## Calculated volume per atom, elastic constant C13 and bulk modulus for crystals of space group R3

The table lists 10 crystals of space group R3 with their volume per atom, elastic constant C13 and bulk modulus. Every value comes from my GFN1-xTB calculations in tblite.

```
crystal     volume per atom (Å³)  C13 (GPa)  bulk modulus (GPa)
YAl2Ga5O12                  10.5       75.0               126.8
Ga3InO6                     11.1       72.0               122.4
Co6NiPtSi8                  12.1      122.1               155.2
Co6PdPtSi8                  12.4      121.7               157.4
Al8AsP7                     19.8       43.8                65.7
AlGa7As6P2                  21.4       32.7                58.1
Cu5AuCl6                    21.9       48.3                56.4
Al5InAsP5                   22.2       36.7                67.7
Ge7Sn5                      27.0       43.9                67.0
Ag5AuCl6                    27.7       37.9                42.1
```

There is a loose tendency for crystals with a higher elastic constant C13 to have a higher bulk modulus too. I'd point out Cu5AuCl6 and Al5InAsP5 as a counterexample. Cu5AuCl6 has an elastic constant C13 of 48.3 GPa and Al5InAsP5 one of 36.7 GPa, while their bulk moduli are 56.4 GPa and 67.7 GPa, so the bulk modulus of Cu5AuCl6 is lower.

Whether all these crystals can be made is not something these calculations reveal, and some of them exist only on paper.